# The electron affinity and band gap of films with (11-20) faces

Here we compare 8 films with (11-20) faces by their electron affinity and band gap. The values are not measured but calculated, with HSE06@PBE in GPAW. Before these calculations, the structures were relaxed with PBE.

| crystal | crystal structure | film | electron affinity (eV) | band gap (eV) |
|---|---|---|---|---|
| ZnCdTe2(11-20) | P3m1 | 9.0 Å | 3.46 | 2.4 |
| ZnCdHgS3(11-20) | P3m1 | 6.1 Å | 4.09 | 2.5 |
| Al2CS(11-20) | P3m1 | 3.5 Å | 3.12 | 2.7 |
| MgCd2SeS2(11-20) | P3m1 | 6.3 Å | 3.73 | 2.9 |
| Cd2SeS(11-20) | P3m1 | 4.3 Å | 3.60 | 3.1 |
| LaAgO2(11-20) | R-3m | 3.8 Å | 1.71 | 4.0 |
| CaHfO2F2(11-20) | R3m | 5.6 Å | 2.38 | 6.1 |
| LuF3(11-20) | P-3m1 | 3.9 Å | 1.81 | 9.9 |

- As a rule, though not always, the crystals whose band gap is larger are those whose electron affinity is smaller.
- Compare MgCd2SeS2(11-20) with ZnCdTe2(11-20). The band gap of MgCd2SeS2(11-20) is 2.9 eV, that of ZnCdTe2(11-20) 2.4 eV, and yet the electron affinity of MgCd2SeS2(11-20) (3.73 eV) is larger than that of ZnCdTe2(11-20) (3.46 eV).
- Looking down the column for electron affinity, we find the largest value for ZnCdHgS3(11-20) (4.09 eV) and the smallest for LaAgO2(11-20) (1.71 eV).
- The 4 crystals that contain cadmium have a mean electron affinity of 3.72 eV, the others one of 2.25 eV.